Comparison of density and shear modulus across crystals of two elements

The following values of density and shear modulus were computed for 10 crystals of two elements. All calculations were performed with r2SCAN in the unnamed plane-wave code.

```
crystal,structure,density (g/cm³),shear modulus (GPa)
TaB2,P6/mmm,12.301,209
Ta2Pt,I4/mcm,17.555,113
IrSi,P2_13,13.808,94
NbMo,P4/mmm,9.387,77
Zr5Sn3,P6_3/mcm,7.403,60
CeS,rock salt,6.220,56
Ge7Sn,P-43m,5.352,48
Ca2Sb,I4/mmm,3.537,29
LaMg2,cubic Laves,3.663,22
KI,rock salt,3.091,7
```

The highest density in the table is found for Ta2Pt, at 17.555 g/cm³, and the lowest density for KI, at 3.091 g/cm³. As a rule, though not without exceptions, the density is higher for those crystals whose shear modulus is higher. Exceptions do occur. For TaB2, a shear modulus of 209 GPa is found together with a density of 12.301 g/cm³, and for Ta2Pt, a shear modulus of 113 GPa together with a density of 17.555 g/cm³. Thus TaB2 has the higher shear modulus, but its density is lower.